## Defect formation energy and outward shift of the neighbours of tin vacancies

The defect formation energy and outward shift of the neighbours of 17 tin vacancies are tabulated below. I obtained them from calculations with SevenNet-0, carried out in SevenNet.

```
crystal    crystal structure                                       defect  defect formation energy (eV)  mean outward shift of neighbours (Å)
Be2SiSnN4                I-4                 Sn vacancy, cell of 31 atoms                         4.431                                 0.516
AuPdSn8                 C222   Sn vacancy (site 2 of 2), cell of 29 atoms                         0.359                                 0.120
SnO2                P4_2/mnm                 Sn vacancy, cell of 23 atoms                         6.574                                 0.074
SnPb2S3                P-3m1                 Sn vacancy, cell of 23 atoms                         0.995                                 0.063
SiGeSn2O8               Cmm2   Sn vacancy (site 1 of 2), cell of 23 atoms                        10.209                                 0.063
Si3Sn2C5                  Cm   Sn vacancy (site 1 of 2), cell of 29 atoms                         5.292                                 0.049
SnTe               rock salt                 Sn vacancy, cell of 31 atoms                        −0.149                                 0.045
SnBiSbTe4                  –          Sn vacancy, sheet, cell of 27 atoms                         0.665                                −0.048
InAg6Sn                 Pmm2                 Sn vacancy, cell of 31 atoms                        −0.231                                −0.079
Cs2SnI6                Fm-3m                 Sn vacancy, cell of 35 atoms                         3.998                                −0.102
SiGe5Sn2                P3m1  Sn vacancy (next to 4 Ge), cell of 31 atoms                         1.117                                −0.377
Si3Sn                   P3m1                 Sn vacancy, cell of 35 atoms                         1.337                                −0.397
Si5Sn                  I-4m2                 Sn vacancy, cell of 29 atoms                         2.027                                −0.410
SiGe2Sn                  R3m                 Sn vacancy, cell of 27 atoms                         0.807                                −0.430
Ge7Sn                  P-43m                 Sn vacancy, cell of 31 atoms                         1.154                                −0.433
Si2Ge13Sn               P3m1                 Sn vacancy, cell of 63 atoms                         0.701                                −0.453
Sn                   diamond                 Sn vacancy, cell of 31 atoms                         0.895                                −0.552
```

I see no clear relation between outward shift of the neighbours and defect formation energy in this table. No crystal in the table exceeds the Sn vacancy in SiGeSn2O8 in defect formation energy (10.209 eV), and none falls below the Sn vacancy in InAg6Sn (−0.231 eV).

I treat the defects as neutral, with energies for exchanging atoms with the pure elements.